Calculated formation energy and maximum zone-centre phonon frequency without LO shift of crystals that contain zirconium

The table lists the formation energy and maximum zone-centre phonon frequency without LO shift of 20 crystals that contain zirconium, which we calculate with SevenNet-l3i5 in SevenNet. Only the mean atomic mass derives from the formula itself, not from the calculations.

| crystal | mean atomic mass (u) | formation energy (eV/atom) | max. phonon at Γ, no LO shift (cm⁻¹) |
|---|---|---|---|
| Zr3GeO8 (Amm2) | 39.52 | -2.7810 | 779.26 |
| BaSrZrTiO6 (I-4) | 46.00 | -3.1614 | 777.13 |
| Ba2ZrSnO6 (Fm-3m) | 58.06 | -2.7345 | 759.18 |
| CaZr2SnO6 (P4/mmm) | 43.72 | -2.6591 | 758.66 |
| ZrHfAl4C5 (R3m) | 39.79 | -0.4393 | 757.61 |
| Sr2ZrHfO6 (P4mm) | 54.09 | -3.2791 | 745.10 |
| Sr2ZrTiO6 (Amm2) | 41.03 | -3.1590 | 734.69 |
| Ba3Zr2HfO9 (Cmmm) | 61.13 | -3.2819 | 734.60 |
| Sc2ZrPbO6 (I-42m) | 48.43 | -2.7826 | 707.72 |
| ZrZnO3 (R3c) | 40.92 | -2.4943 | 706.69 |
| ZrHfPb2O6 (Cm) | 78.01 | -2.5034 | 682.84 |
| Zr3VMo2N6 (P3m1) | 50.05 | -0.9216 | 616.21 |
| ZrSnO3 (P4mm) | 51.59 | -2.3611 | 575.06 |
| MgZrInC (P-6m2) | 60.59 | -0.2849 | 496.27 |
| ZrWC (P3m1) | 95.69 | -0.3409 | 471.59 |
| Zr4AlN3 (P6_3/mmc) | 54.24 | -1.4224 | 463.05 |
| ZrZnP (P-62m) | 62.53 | -0.6544 | 285.94 |
| ZrHf2TiSe8 (P-42m) | 93.99 | -1.0312 | 262.95 |
| Zr6In2Ni (P-62m) | 92.85 | -0.2887 | 203.81 |
| CaZrAg2Te4 (Cmm2) | 107.18 | -0.7396 | 177.15 |

The maximum zone-centre phonon frequency without LO shift ranges from 177.15 cm⁻¹ for CaZrAg2Te4 to 779.26 cm⁻¹ for Zr3GeO8. Crystals with a higher mean atomic mass tend to have a lower maximum zone-centre phonon frequency without LO shift, although the trend is not strict.

Ba2ZrSnO6 departs from this trend: its mean atomic mass is higher than that of ZrZnO3 (58.06 u against 40.92 u), yet its maximum zone-centre phonon frequency without LO shift is higher (759.18 cm⁻¹ against 706.69 cm⁻¹). The 11 crystals that contain oxygen have a mean maximum zone-centre phonon frequency without LO shift of 723.72 cm⁻¹, and the others one of 414.95 cm⁻¹.